**Calculated minimum optical phonon frequency and refractive index: crystals that contain oxygen**

The table lists minimum optical phonon frequency and refractive index for 11 crystals that contain oxygen, calculated with PBE in the unnamed code.

| crystal | structure | min. optical phonon at Γ (cm⁻¹) | long-wavelength refractive index |
|---|---|---|---|
| SiO2 | P3_221 | 113.6 | 1.560 |
| KCdCO3F | P-6m2 | -233.7 | 1.673 |
| Li2O | antifluorite | 422.1 | 1.708 |
| BaSnP2O8 | C2/m | 36.3 | 1.718 |
| SnO2 | C222_1 | -65.4 | 1.737 |
| MgO | wurtzite | 185.8 | 1.740 |
| PbSb2O6 | P-31m | 68.2 | 2.121 |
| Ba2CaMoO6 | I4/m | 23.5 | 2.188 |
| HfSnO4 | I4_1/amd | 75.0 | 2.214 |
| HfTiO4 | I4_1/amd | 94.7 | 2.227 |
| AgBiO2 | R-3m | 30.2 | 2.544 |

The highest refractive index belongs to AgBiO2, at 2.544. The lowest belongs to SiO2, at 1.560. No clear connection between minimum optical phonon frequency and refractive index is apparent here.

Sign convention: imaginary phonon frequencies are reported as negative. Their presence marks the structure as unstable in this form.